Here we have 9 crystals of space group Pm that contain nitrogen, and the table gives their densities of states near the Fermi level as we calculate them with r2SCAN in VASP. We don't relax the structures in these runs. That step uses PBEsol, a different method, and happens first. The formula alone fixes the mean atomic mass, so that column needs no calculation.

| crystal | DOS within 0.2 eV of the Fermi level (states/eV per atom) | mean atomic mass (u) |
|---|---|---|
| Ta2NbPN2 | 0.22 | 86 |
| NbW2CN2 | 0.32 | 83 |
| Ta2NbCN2 | 0.21 | 82 |
| TaNbCN | 0.52 | 75 |
| Al2Ga2Sb3N | 0.18 | 72 |
| HfTiCr2N2 | 0.32 | 60 |
| NbRu2CN2 | 0.66 | 56 |
| Zr2NbCN2 | 0.49 | 53 |
| Al2Ga2SbN3 | 0.14 | 45 |

The density of states near the Fermi level runs from 0.14 states/eV per atom for Al2Ga2SbN3 up to 0.66 states/eV per atom for NbRu2CN2. Mean atomic mass goes up and down with no clear relation to density of states near the Fermi level in these crystals. Among these crystals, 5 contain carbon. Their density of states near the Fermi level averages 0.44 states/eV per atom, compared with 0.21 states/eV per atom for the others.